## Calculated density of states near the Fermi level and formation energy of crystals of space group P-3m1

For 10 crystals of space group P-3m1 I ran PBE calculations in GPAW 26.7.0. The table shows the resulting density of states near the Fermi level and formation energy. The mean atomic mass in the table is taken from the formula and is not a calculation result.

| crystal | mean atomic mass (u) | DOS within 0.2 eV of the Fermi level (states/eV per atom) | formation energy (eV/atom) |
|---|---|---|---|
| HfTi2N3 | 53 | 0.37 | -1.6654 |
| Zr2HfC3 | 66 | 0.15 | -0.9580 |
| ZrVPb2S6 | 75 | 0.32 | -0.7788 |
| CoNi2Si6 | 38 | 0.19 | -0.4115 |
| Ni2RuSi6 | 43 | 0.27 | -0.3380 |
| In2Sb3 | 119 | 0.47 | 0.0625 |
| Fe5Pt | 79 | 1.00 | 0.0746 |
| Fe5Ni | 56 | 1.06 | 0.0993 |
| Fe5Pd | 64 | 1.01 | 0.1147 |
| Sn2C | 83 | 0.55 | 0.9234 |

- Of all the entries, Fe5Ni comes out with the highest density of states near the Fermi level (1.06 states/eV per atom), while the lowest density of states near the Fermi level belongs to Zr2HfC3 (0.15 states/eV per atom).
- As a rough trend, the entries with a higher density of states near the Fermi level also have a higher formation energy.
- I'd point to HfTi2N3 and CoNi2Si6 as one exception. The density of states near the Fermi level is 0.37 states/eV per atom for HfTi2N3 and 0.19 states/eV per atom for CoNi2Si6, while the formation energy is -1.6654 eV/atom for HfTi2N3 and -0.4115 eV/atom for CoNi2Si6, so the formation energy of HfTi2N3 is lower despite its higher density of states near the Fermi level.
- A further case is Fe5Ni against Sn2C. Although Fe5Ni has the higher density of states near the Fermi level (1.06 states/eV per atom vs. 0.55 states/eV per atom), the formation energy of Fe5Ni is lower than that of Sn2C, 0.0993 eV/atom vs. 0.9234 eV/atom.
- The mean density of states near the Fermi level is 1.02 states/eV per atom among the 3 crystals that contain iron, against 0.33 states/eV per atom among those that don't.